# Calculated elastic constant C33 and volume per atom of crystals that contain arsenic

The following table summarizes the elastic constant C33 and volume per atom calculated for 8 crystals that contain arsenic, where every calculation used CHGNet 0.3.0 in the chgnet package.

```
crystal              C33 (GPa)  volume per atom (Å³)
SrIn2As2 (P6_3/mmc)         37                  30.0
InAs (wurtzite)             46                  29.7
AlAs (wurtzite)            100                  23.6
Fe3AsO7 (R3m)              146                  12.8
NbAs (I4_1md)              164                  17.9
BaCd2As2 (P-3m1)            38                  28.9
BaIn2As2 (P6_3/mmc)         29                  31.9
Ga3SbAs2 (P3m1)             54                  25.7
```

The volume per atom ranges from 12.8 Å³ for Fe3AsO7 to 31.9 Å³ for BaIn2As2. The elastic constant C33 tends to decrease as the volume per atom increases, so that crystals whose volume per atom is larger mostly show a lower elastic constant C33. For InAs and BaCd2As2 the tendency does not hold. With 29.7 Å³, the volume per atom of InAs is larger than the 28.9 Å³ of BaCd2As2, yet its elastic constant C33, 46 GPa, is higher than 38 GPa. A mean volume per atom of 30.5 Å³ is found for the 3 crystals that contain indium, against 21.8 Å³ for the remaining crystals.